### Crystals that contain indium: density, mean nearest-neighbour distance and longitudinal speed of sound

The table below lists the density, mean nearest-neighbour distance and longitudinal speed of sound of 15 crystals that contain indium, all calculated with PET-MAD-S 1.6 in UPET.

| crystal | structure | density (g/cm³) | mean nearest-neighbour distance (Å) | longitudinal speed of sound (km/s) |
|---|---|---|---|---|
| InAuPd2 | P4/mmm | 13.0 | 2.83 | 3.77 |
| Zn2InCd3Pt2 | I4mm | 11.5 | 2.80 | 3.36 |
| La3Ga2InPt3 | Amm2 | 10.3 | 2.84 | 3.42 |
| In5Ag4Sn3 | Cm | 8.2 | 2.93 | 3.08 |
| Y2ScInN4 | C2/m | 6.1 | 2.33 | 7.08 |
| Y2ScInN4 | P2/m | 6.1 | 2.34 | 7.11 |
| GaIn4Sb5 | Cm | 5.6 | 2.76 | 3.63 |
| Sc7InN8 | Cmmm | 4.9 | 2.23 | 8.97 |
| InAgS2 | I-42d | 4.8 | 2.50 | 3.76 |
| GaIn5P6 | P3m1 | 4.6 | 2.50 | 4.88 |
| InCd2SbS4Br2 | Cm | 4.6 | 2.59 | 3.08 |
| AlIn2SbP2 | Imm2 | 4.6 | 2.53 | 4.63 |
| ZnAlInTe2S2 | C2 | 4.5 | 2.42 | 3.82 |
| MgIn4CuS8 | F-43m | 4.4 | 2.46 | 4.88 |
| CaMgInAgSe4 | I-4 | 4.3 | 2.62 | 3.59 |

The mean nearest-neighbour distance and the longitudinal speed of sound tend to move in opposite directions: a larger mean nearest-neighbour distance mostly goes with a lower longitudinal speed of sound. One case running against this is InAuPd2, whose mean nearest-neighbour distance (2.83 Å) exceeds that of InCd2SbS4Br2 (2.59 Å) while its longitudinal speed of sound (3.77 km/s) is higher than that of InCd2SbS4Br2 (3.08 km/s). If we separate out the 3 crystals that contain nitrogen, their mean longitudinal speed of sound comes to 7.72 km/s, compared with 3.82 km/s for the rest.